15 crystals that contain silver listed. Their maximum atomic spin moment and formation energy were calculated with PBEsol, run in VASP.

```json
[
  {"crystal": "FeNi3Ag2O8", "structure": "R-3m", "max. spin moment of an atom (μB)": 1.3, "formation energy (eV/atom)": -0.783},
  {"crystal": "CoCuAgPd", "structure": "P3m1", "max. spin moment of an atom (μB)": 1.8, "formation energy (eV/atom)": 0.283},
  {"crystal": "CoNiCu4Ag2", "structure": "P4/mmm", "max. spin moment of an atom (μB)": 1.4, "formation energy (eV/atom)": 0.212},
  {"crystal": "VAgSe2", "structure": "R-3m", "max. spin moment of an atom (μB)": 1.9, "formation energy (eV/atom)": -0.328},
  {"crystal": "Cs2FeAgCl6", "structure": "P4/mmm", "max. spin moment of an atom (μB)": 3.7, "formation energy (eV/atom)": -1.251},
  {"crystal": "CoCu4Ag3", "structure": "Pmm2", "max. spin moment of an atom (μB)": 1.3, "formation energy (eV/atom)": 0.207},
  {"crystal": "NiAg", "structure": "CsCl type", "max. spin moment of an atom (μB)": 0.2, "formation energy (eV/atom)": 0.299},
  {"crystal": "CoAg2", "structure": "CdI2 type", "max. spin moment of an atom (μB)": 1.7, "formation energy (eV/atom)": 0.334},
  {"crystal": "Al2Ni2CuAg5", "structure": "Pm", "max. spin moment of an atom (μB)": 0.3, "formation energy (eV/atom)": 0.098},
  {"crystal": "LiFe2AgO6", "structure": "R32", "max. spin moment of an atom (μB)": 2.0, "formation energy (eV/atom)": -1.001},
  {"crystal": "NbAl2Co8Ag", "structure": "P3m1", "max. spin moment of an atom (μB)": 1.3, "formation energy (eV/atom)": -0.114},
  {"crystal": "Ni3Ag4Ir", "structure": "R3m", "max. spin moment of an atom (μB)": 0.6, "formation energy (eV/atom)": 0.256},
  {"crystal": "Co2CuAg2Ir7", "structure": "Pm", "max. spin moment of an atom (μB)": 1.5, "formation energy (eV/atom)": 0.178},
  {"crystal": "CoNi4AgSn2", "structure": "R3m", "max. spin moment of an atom (μB)": 0.8, "formation energy (eV/atom)": 0.005},
  {"crystal": "VMnAg5", "structure": "Cm", "max. spin moment of an atom (μB)": 3.9, "formation energy (eV/atom)": 0.292}
]
```

Maximum atomic spin moment runs from 0.2 μB for NiAg up to 3.9 μB for VMnAg5. In this table, formation energy does not track maximum atomic spin moment in any visible way. Average maximum atomic spin moment: 0.8 μB over the 6 crystals that contain nickel, 2.1 μB over all others.